# Table of volume per atom and formation energy for crystals that contain boron

We calculated the volume per atom and formation energy of 7 crystals that contain boron with RPBE+D3 in VASP 6.6.1. The results are collected in the table. Unlike the other columns, the mean atomic mass requires no calculation beyond the formula.

```
crystal          mean atomic mass (u)  volume per atom (Å³)  formation energy (eV/atom)
KBH4 (F-43m)                     8.99                  13.1                     -0.3911
B2SbAs (P-4m2)                  54.58                  16.1                      0.2137
InB3P4 (P-43m)                  33.89                  14.9                      0.0073
InB3Sb4 (P-43m)                 79.29                  22.4                      0.4913
InBSb2 (R3m)                    92.29                  26.6                      0.4073
InB3As4 (P-43m)                 55.87                  17.4                      0.2387
InB3N4 (P-43m)                  25.41                   8.1                     -0.1554
```

Crystals with a higher formation energy mostly have a higher mean atomic mass as well. InB3Sb4 does not follow this tendency: its formation energy is higher than that of InBSb2 (0.4913 eV/atom compared with 0.4073 eV/atom), yet its mean atomic mass is lower (79.29 u compared with 92.29 u).

The highest formation energy belongs to InB3Sb4 (0.4913 eV/atom). The lowest belongs to KBH4 (-0.3911 eV/atom). The 3 crystals that contain antimony have a mean formation energy of 0.3708 eV/atom. For the others, the mean is -0.0751 eV/atom.